**Summary of outward shift of the neighbours and maximum shift of a host atom for germanium vacancies**

For 14 germanium vacancies, the outward shift of the neighbours and maximum shift of a host atom were calculated with PBEsol, using GPAW 26.7.0. The results are given in the table below.

```
crystal    crystal structure                                                                              defect  mean outward shift of neighbours (Å)  max. shift of a host atom (Å)
SiGe4Sn3                P3m1                                          Ge vacancy (site 3 of 4), cell of 31 atoms                                  -0.5                           2.21
Si6GeSn                   Pm                                                        Ge vacancy, cell of 31 atoms                                  -0.4                           1.26
Si2GeSnC2               P3m1                                                        Ge vacancy, cell of 23 atoms                                  -0.4                           0.49
Ge7C                   P-43m                                         Ge vacancy (next to 4 Ge), cell of 31 atoms                                  -0.4                           0.46
SiGe15                    Pm                                        Ge vacancy (site 15 of 15), cell of 31 atoms                                  -0.4                           0.45
Si3Ge13                   Cm                                         Ge vacancy (site 1 of 10), cell of 31 atoms                                  -0.3                           0.39
Si7Ge                     Pm                                          Ge vacancy (site 2 of 2), cell of 31 atoms                                  -0.3                           0.36
WGe2                  I4/mmm                                                        Ge vacancy, cell of 26 atoms                                   0.0                           0.34
VGe3                   Pm-3n                                                        Ge vacancy, cell of 31 atoms                                  -0.1                           0.33
SiGe                wurtzite                                                        Ge vacancy, cell of 35 atoms                                  -0.3                           0.32
Si5Ge5Sn2                 Pm                                          Ge vacancy (site 3 of 5), cell of 23 atoms                                  -0.3                           0.32
Si3Ge2Sn                P3m1                                          Ge vacancy (site 1 of 2), cell of 23 atoms                                  -0.3                           0.31
Ba5Ge3                P4/ncc                                         Ge vacancy (next to 1 Ge), cell of 31 atoms                                  -0.1                           0.27
GeC                   P6_3mc  Ge vacancy (site 1 of 2), −2% biaxial strain in the (0001) plane, cell of 31 atoms                                   0.1                           0.17
```

The outward shift of the neighbours and the maximum shift of a host atom mostly move in opposite directions. A crystal with a larger outward shift of the neighbours usually has a smaller maximum shift of a host atom. Compare the Ge vacancy in WGe2 and the Ge vacancy in Si3Ge2Sn: the outward shift of the neighbours is larger for the Ge vacancy in WGe2 (0.0 Å as opposed to -0.3 Å), yet the maximum shift of a host atom of the Ge vacancy in WGe2 is larger, at 0.34 Å against 0.31 Å. The maximum shift of a host atom ranges from 0.17 Å for the Ge vacancy in GeC to 2.21 Å for the Ge vacancy in SiGe4Sn3. The mean maximum shift of a host atom is 0.92 Å for the 5 crystals that contain tin, and 0.34 Å for all the others.